### Tabulated formation energy, volume per atom and density for crystals of space group Pmm2

In the table that follows, 7 crystals of space group Pmm2 are listed together with their formation energy, volume per atom and density, as calculated with SevenNet-0+D3(BJ) in SevenNet.

<table>
<tr><th>crystal</th><th>formation energy (eV/atom)</th><th>volume per atom (Å³)</th><th>density (g/cm³)</th></tr>
<tr><td>KLaHfTiO6</td><td>-3.288</td><td>13.030</td><td>6.377</td></tr>
<tr><td>CaTi2PbO6</td><td>-2.817</td><td>12.981</td><td>5.616</td></tr>
<tr><td>LaNbPb2O6</td><td>-2.220</td><td>17.474</td><td>7.053</td></tr>
<tr><td>Ca12SiGe3O4</td><td>-1.676</td><td>20.445</td><td>3.212</td></tr>
<tr><td>Ca12Si3GeO4</td><td>-1.621</td><td>20.369</td><td>2.861</td></tr>
<tr><td>In2BrClO2</td><td>-1.480</td><td>20.957</td><td>4.978</td></tr>
<tr><td>CuAuICl</td><td>-0.183</td><td>22.855</td><td>7.681</td></tr>
</table>

The highest density in the table is found for CuAuICl (7.681 g/cm³), and the lowest density for Ca12Si3GeO4 (2.861 g/cm³). The volume per atom and the density do not appear to be related in any clear way for the crystals listed here. The density follows directly from two quantities, the mean atomic mass and the volume per atom. Their quotient, formed with the mass in u and the volume in Å³, is converted to g/cm³ by the factor 1.6605. The mean density is 3.896 g/cm³ among the 3 crystals that contain calcium and 6.522 g/cm³ among the remaining ones.